We calculate the mean nearest-neighbour distance, effective hole mass and minimum direct gap of 10 crystals that contain selenium with PBE+D4, running CP2K, and collect the results in this table.

```json
[
  {"crystal": "Al2SeS", "structure": "R3m", "mean nearest-neighbour distance (Å)": 2.38, "hole mass (mₑ)": 0.48, "minimum direct gap (eV)": 2.3},
  {"crystal": "Sr2SeSO2", "structure": "Cc", "mean nearest-neighbour distance (Å)": 2.05, "hole mass (mₑ)": 1.50, "minimum direct gap (eV)": 1.1},
  {"crystal": "Sb4TeSeS2I4", "structure": "Pm", "mean nearest-neighbour distance (Å)": 2.81, "hole mass (mₑ)": 1.73, "minimum direct gap (eV)": 1.1},
  {"crystal": "ZnCdTeSe", "structure": "Pmm2", "mean nearest-neighbour distance (Å)": 2.61, "hole mass (mₑ)": 0.16, "minimum direct gap (eV)": 0.6},
  {"crystal": "CdSe", "structure": "zinc blende", "mean nearest-neighbour distance (Å)": 2.66, "hole mass (mₑ)": 0.15, "minimum direct gap (eV)": 0.6},
  {"crystal": "In2SeS", "structure": "P-3m1", "mean nearest-neighbour distance (Å)": 2.60, "hole mass (mₑ)": 0.17, "minimum direct gap (eV)": 0.5},
  {"crystal": "Zn2HgSe2S", "structure": "I-4m2", "mean nearest-neighbour distance (Å)": 2.45, "hole mass (mₑ)": 0.13, "minimum direct gap (eV)": 0.4},
  {"crystal": "ZnCd3Te2Se2", "structure": "Pm", "mean nearest-neighbour distance (Å)": 2.61, "hole mass (mₑ)": 0.16, "minimum direct gap (eV)": 0.4},
  {"crystal": "GaInSe2", "structure": "P6_3mc", "mean nearest-neighbour distance (Å)": 2.58, "hole mass (mₑ)": 0.13, "minimum direct gap (eV)": 0.4},
  {"crystal": "Ga2TeSe", "structure": "P-3m1", "mean nearest-neighbour distance (Å)": 2.52, "hole mass (mₑ)": 0.10, "minimum direct gap (eV)": 0.3}
]
```

The table's largest minimum direct gap belongs to Al2SeS (2.3 eV), its smallest to Ga2TeSe (0.3 eV). As a rule, though not without exceptions, the effective hole mass is larger where the minimum direct gap is larger. The tendency does not hold for Al2SeS and Sb4TeSeS2I4. Although Al2SeS has a larger minimum direct gap (2.3 eV, against 1.1 eV for Sb4TeSeS2I4), its effective hole mass of 0.48 mₑ is smaller than the 1.73 mₑ of Sb4TeSeS2I4. Averaged over the 5 crystals that contain sulfur, the minimum direct gap comes to 1.1 eV. The other crystals give a mean of 0.5 eV.